### The mean nearest-neighbour distance, density and band gap of crystals that contain gallium

For 18 crystals that contain gallium, the table shows the mean nearest-neighbour distance, density and band gap. These were obtained from PBEsol calculations in the unnamed code.

```
crystal	structure	mean nearest-neighbour distance (Å)	density (g/cm³)	band gap (eV)
GaIn	R-3m	3.0200	7.0	0.0
GaIn5SbN5	P3m1	2.1575	6.8	0.0
Ga13Fe	C2/m	2.5973	6.7	0.0
Ga4SiSn3	I-42m	2.6442	6.5	0.0
GaAs	NiAs type	2.6623	6.4	0.0
GaInAs2	Pmn2_1	2.4921	5.5	0.0
Ga2SbAs	P-4m2	2.5222	5.5	0.0
GaAg2BSe2S2	C2	2.1579	5.5	1.1
Ga2In2Sb3P	Cm	2.5524	5.5	0.0
Al2Ga4In6As9N3	P3m1	2.3542	5.4	0.0
BaMgGa3	I-4m2	2.8117	5.4	0.0
Sc3Al3Ga3In2BN12	P3	1.8939	4.9	1.7
AlGa3SbAs2P	Cm	2.4264	4.8	0.4
BaAlGaO4	P6_3	1.9179	4.6	3.6
GaAlN2	Cmmm	1.8925	4.5	2.8
AlGa2In3P6	C2	2.4172	4.3	1.2
AlGaInP3	P6_3mc	2.3911	3.8	1.0
AlGaP2O8	C2	1.5783	2.7	4.9
```

Of all crystals in the table, GaIn has the highest density, at 7.0 g/cm³. The lowest density belongs to AlGaP2O8, at 2.7 g/cm³. As a tendency, the density is lower in crystals whose band gap is larger. This does not hold for every pair. The tendency fails for GaAg2BSe2S2 and Al2Ga4In6As9N3. Of the two, GaAg2BSe2S2 has the larger band gap, with 1.1 eV against 0.0 eV. But the density of GaAg2BSe2S2 is higher: 5.5 g/cm³ against 5.4 g/cm³. The mean density is 4.4 g/cm³ for the 8 crystals that contain aluminium. It is 6.1 g/cm³ for the remaining crystals. A calculated crystal is not necessarily one that can be made. These calculations do not decide this. Some of the crystals here are known only on paper.